Surface energy, density of states near the Fermi level and mean nearest-neighbour distance for films with (100) faces that contain tungsten

Unnamed-code calculations with r2SCAN give the surface energy, density of states near the Fermi level and mean nearest-neighbour distance listed here for 14 films with (100) faces that contain tungsten.

```
crystal         crystal structure    film  surface energy (J/m²)  DOS within 0.2 eV of the Fermi level (states/eV per atom)  mean nearest-neighbour distance (Å)
WP2(100)                     C2/m  11.1 Å                   1.64                                                       0.40                                 2.41
Ti5WC6(100)                  C2/m  12.8 Å                   1.78                                                       0.21                                 2.11
WGe2(100)                  I4/mmm   5.0 Å                   1.79                                                       0.47                                 2.54
WSiO4(100)                   Cmmm   9.5 Å                   1.80                                                       0.07                                 1.82
RuWO4(100)                   Cmmm  10.2 Å                   1.82                                                       0.57                                 1.91
WO2(100)                   rutile   5.0 Å                   2.04                                                       0.49                                 1.94
VW3Si6Ge2(100)               C2/m  11.8 Å                   2.21                                                       0.49                                 2.54
W2MoSi6(100)                 C2/m  11.7 Å                   2.61                                                       0.28                                 2.54
WMo5(100)                    P2/m  10.8 Å                   3.22                                                       0.58                                 2.59
WMo(100)                     C2/m  13.3 Å                   3.26                                                       0.61                                 2.68
Ta2NbW5(100)               I4/mmm   6.8 Å                   3.31                                                       0.86                                 2.73
WMo8(100)                  I4/mmm   9.4 Å                   3.46                                                       0.92                                 2.63
TaW(100)                     Cmmm   6.4 Å                   3.82                                                       1.36                                 2.64
NbW2Mo3(100)                 C2/m   9.5 Å                   3.90                                                       0.72                                 2.65
```

Of all crystals here, NbW2Mo3(100) has the highest surface energy and WP2(100) the lowest. A higher surface energy is mostly found in crystals whose density of states near the Fermi level is higher.

The trend fails for WP2(100) against WSiO4(100). Density of states near the Fermi level: 0.40 states/eV per atom and 0.07 states/eV per atom. Surface energy: 1.64 J/m² and 1.80 J/m². So WP2(100) has the higher density of states near the Fermi level, yet its surface energy is lower. A further exception: RuWO4(100) has a higher density of states near the Fermi level than W2MoSi6(100), 0.57 states/eV per atom against 0.28 states/eV per atom, but its surface energy is lower, 1.82 J/m² against 2.61 J/m². 5 crystals here contain molybdenum. Their surface energy averages 3.29 J/m², against 2.25 J/m² for the others.